## Lattice parameter a, density and Fermi velocity across crystals of the CsCl type that contain mercury

Below are lattice parameter a, density and Fermi velocity of 6 crystals of the CsCl type that contain mercury. None of the values is measured. They were computed in VASP 6.6.1 with r2SCAN. Mean atomic mass is derived from the formula. It is not an output of the calculations.

| crystal | mean atomic mass (u) | a (Å) | density (g/cm³) | mean Fermi velocity (×10⁵ m/s) |
|---|---|---|---|---|
| HgO | 108.3 | 2.99 | 13.4 | 1.8 |
| TmHg | 184.8 | 3.69 | 12.2 | 1.1 |
| HgTe | 164.1 | 3.79 | 10.0 | 7.6 |
| LiHg | 103.8 | 3.29 | 9.7 | 12.5 |
| SrHg | 144.1 | 3.97 | 7.7 | 6.7 |
| NaHg | 111.8 | 3.67 | 7.5 | 10.7 |

Sorting by density roughly reverses the order by Fermi velocity. The crystals with a higher density mostly show a lower Fermi velocity. Compare HgO with TmHg. The density of HgO is higher, at 13.4 g/cm³ against 12.2 g/cm³. The Fermi velocity of HgO is higher, at 1.8 ×10⁵ m/s against 1.1 ×10⁵ m/s. This breaks the trend. The Fermi velocity spans from 1.1 ×10⁵ m/s for TmHg to 12.5 ×10⁵ m/s for LiHg.